Calculated density and volume per atom are given for 7 crystals of space group P2_1/m that contain boron. The calculations were done with PET-OMat-S in UPET. The mean atomic mass was not calculated here. It is given by the chemical formula alone.

```
crystal  density (g/cm³)  mean atomic mass (u)  volume per atom (Å³)
ScVB2                4.5                  29.4                  11.0
CoNiB2               7.3                  34.8                   7.9
HfTiB2               8.7                  62.0                  11.9
TaNbB2              10.7                  73.9                  11.5
CoPtB2              12.2                  68.9                   9.4
FeCoB2               7.2                  34.1                   7.8
CoPdB2               8.4                  46.7                   9.2
```

At the top of the range in density stands CoPtB2, with 12.2 g/cm³. At the bottom stands ScVB2, with 4.5 g/cm³. A tendency is seen between mean atomic mass and density. Where the mean atomic mass is higher, the density is mostly higher too. Against this tendency, the density of TaNbB2 (10.7 g/cm³) is lower than that of CoPtB2 (12.2 g/cm³), although TaNbB2 has a higher mean atomic mass (73.9 u against 68.9 u). The lower density of TaNbB2 is explained by volume per atom alone. Each atom of TaNbB2 takes up 11.5 Å³, while each atom of CoPtB2 takes up 9.4 Å³. This outweighs the higher atomic mass of TaNbB2, since density is mean atomic mass over volume per atom. Down one group, with all else kept, the density rises step by step: CoNiB2 7.3 g/cm³, CoPdB2 8.4 g/cm³, CoPtB2 12.2 g/cm³.